## Crystals that contain iron: degree of spin polarisation near the Fermi level, density of states near the Fermi level and maximum atomic spin moment from calculation

SIESTA 5.4.2 calculations at the RPBE level supplied the degree of spin polarisation near the Fermi level, density of states near the Fermi level and maximum atomic spin moment of the 9 crystals that contain iron collected here. All geometries had first been relaxed with PBE, a different method from the one used here. The mean atomic mass column is read off the formula, not computed in the runs. A calculation can describe a crystal without showing that it can be made. Some of the crystals here exist only on paper.

```
crystal,structure,degree of spin polarisation (%),DOS within 0.2 eV of the Fermi level (states/eV per atom),mean atomic mass (u),max. spin moment of an atom (μB)
MnFeNi3Pt3,P-4m2,33,0.61,109.0,3.810
FeGe,P6/mmm,37,0.78,64.2,1.459
FeNi3CuPt3,P-4m2,40,0.83,110.1,3.103
FeNiC2O6,R-3,100,0.46,23.5,3.761
Fe2CuAuAs2,P-4m2,54,0.92,87.0,2.545
FeNi,P4mm,56,0.75,57.3,2.728
FeNi,Cccm,66,0.94,57.3,2.664
VFeNi3Pt3,P-4m2,9,0.83,108.5,3.220
Sc2FeCoO6,R3,89,0.44,30.1,3.137
```

Sorting the table by degree of spin polarisation near the Fermi level reveals a broad trend: crystals with a higher degree of spin polarisation near the Fermi level mostly have a lower mean atomic mass. One pair that goes against it is FeNi3CuPt3 and VFeNi3Pt3. Although FeNi3CuPt3 has the higher degree of spin polarisation near the Fermi level, 40 % compared with 9 %, its mean atomic mass of 110.1 u is higher than the 108.5 u of VFeNi3Pt3.